# Mean nearest-neighbour distance, work function and density of states near the Fermi level of films that contain oxygen from calculation

The table lists the mean nearest-neighbour distance, work function and density of states near the Fermi level of 8 films that contain oxygen, calculated with PBE in the unnamed plane-wave code.

| crystal | crystal structure | film | mean nearest-neighbour distance (Å) | work function (eV) | DOS within 0.2 eV of the Fermi level (states/eV per atom) |
|---|---|---|---|---|---|
| LiTiO2(100) | I4_1/amd | 6.1 Å | 1.98 | 2.4 | 0.243 |
| Ba6Sr4Pd5O15(100) | – | 10 Å, Sr at the surface | 2.20 | 2.8 | 0.349 |
| YTiO3(100) | Pnma | 8.6 Å | 2.02 | 3.2 | 0.256 |
| Ir2SeO3(100) | – | 9 Å, Se at the surface | 2.03 | 4.9 | 0.654 |
| TaWO4(100) | P-42_1m | 5.0 Å | 1.91 | 5.0 | 0.415 |
| Ca3Cu2Cl2O4(101) | I4/mmm | 3.8 Å | 2.18 | 5.3 | 0.321 |
| CuO(101) | P4_2/mmc | 10.2 Å | 1.90 | 5.4 | 0.620 |
| IrO2(100) | – | 9 Å, O at the surface | 1.96 | 6.3 | 0.757 |

The density of states near the Fermi level is highest for IrO2(100) (0.757 states/eV per atom) and lowest for LiTiO2(100) (0.243 states/eV per atom). The density of states near the Fermi level mostly increases together with the work function. The trend does not hold for Ca3Cu2Cl2O4(101) and Ir2SeO3(100). Although the work function of Ca3Cu2Cl2O4(101) is larger (5.3 eV compared with 4.9 eV), its density of states near the Fermi level is lower, at 0.321 states/eV per atom against 0.654 states/eV per atom.